The calculations used PBEsol as implemented in GPAW 26.7.0. They were carried out for 18 point defects in crystals that contain copper. The table gives the resulting defect formation energy and density of states near the Fermi level.

```
crystal       crystal structure                                                       defect  defect formation energy (eV)  DOS within 0.4 eV of the Fermi level (states/eV per atom)
MnAlCu2                 Heusler                          Cu-on-Mn antisite, cell of 32 atoms                          -0.1                                                       0.40
Ni4CuAuSn2                 R-3m                          Cu-on-Au antisite, cell of 32 atoms                          -0.1                                                       0.52
SrCu2Sb2                 P4/nmm                   Cu vacancy (4-fold site), cell of 29 atoms                           0.3                                                       0.31
Nb2AlCu                    Pmmm                          Nb-on-Cu antisite, cell of 32 atoms                           0.3                                                       0.65
Al4CuPt                  P4/mmm                             H interstitial, cell of 25 atoms                           0.3                                                       0.32
Al5Cu                     P-3m1                   Al vacancy (site 2 of 3), cell of 23 atoms                           0.6                                                       0.37
TaAl10Cu                    R-3  Al vacancy (next to 10 Al, 1 Cu and 1 Ta), cell of 35 atoms                           0.6                                                       0.39
CuIr                     P4/mmm                                 Ir vacancy, cell of 31 atoms                           1.2                                                       1.29
Al8Cu3Ru                   C222                   Cu vacancy (site 3 of 3), cell of 35 atoms                           1.3                                                       0.42
SrCu2As2                 I4/mmm                          As-on-Cu antisite, cell of 25 atoms                           1.4                                                       0.33
TlCu2Te2                 I4/mmm                          Cu-on-Tl antisite, cell of 25 atoms                           1.4                                                       0.37
Cu3Au                Cu3Au type                                 Au vacancy, cell of 31 atoms                           1.5                                                       0.30
CaCuP                  P6_3/mmc                             P interstitial, cell of 25 atoms                           1.6                                                       0.27
CuSe2                      Pnnm                            Se interstitial, cell of 25 atoms                           2.0                                                       0.45
ZrCuSiP                  P4/nmm                                 Si vacancy, cell of 31 atoms                           2.1                                                       0.22
YCu5                     P6/mmm                                  Y vacancy, cell of 35 atoms                           2.2                                                       0.49
Ba2LaTlCu2O7               Pmm2                    O vacancy (site 4 of 4), cell of 25 atoms                           2.3                                                       0.21
Zr2CuSb3                  P-4m2                   Sb vacancy (5-fold site), cell of 23 atoms                           3.0                                                       0.66
```

The defect formation energy and the density of states near the Fermi level show no clear relation in this table. Each defect is neutral. Its energy counts exchanged atoms against the pure elements.